Basal-plane product of resistivity and mean free path, c-axis Drude plasma energy and volume per atom of crystals of space group P4/mmm

For 6 crystals of space group P4/mmm, the table reports basal-plane product of resistivity and mean free path, c-axis Drude plasma energy and volume per atom as obtained from calculations with PBEsol. These calculations were carried out in Quantum ESPRESSO. The column of mean atomic masses is derived from the formulas, not from the calculations.

\begin{tabular}{lrrrr}
\hline
crystal & basal-plane product of resistivity and mean free path (×10⁻¹⁶ Ω m²) & c-axis Drude plasma energy (eV) & mean atomic mass (u) & volume per atom (Å³) \\
\hline
RhRu & 3.7 & 9.508 & 102.0 & 13.42 \\
CoPd & 6.2 & 6.716 & 82.7 & 12.74 \\
Zr2CN & 11.7 & 6.380 & 52.1 & 12.25 \\
TiTa2Al & 8.9 & 5.059 & 109.2 & 16.63 \\
CuMo & 4.7 & 4.683 & 79.7 & 13.30 \\
NbCo2Cu & 19.7 & 2.555 & 68.6 & 12.16 \\
\hline
\end{tabular}

Crystals with a larger volume per atom tend to have a higher mean atomic mass. One exception concerns Zr2CN and NbCo2Cu. Of the two, Zr2CN has the larger volume per atom, at 12.25 Å³ compared with 12.16 Å³. Its mean atomic mass of 52.1 u is nevertheless lower than the 68.6 u found for NbCo2Cu. Across the table, the volume per atom is largest for TiTa2Al and smallest for NbCo2Cu. The two values are 16.63 Å³ and 12.16 Å³.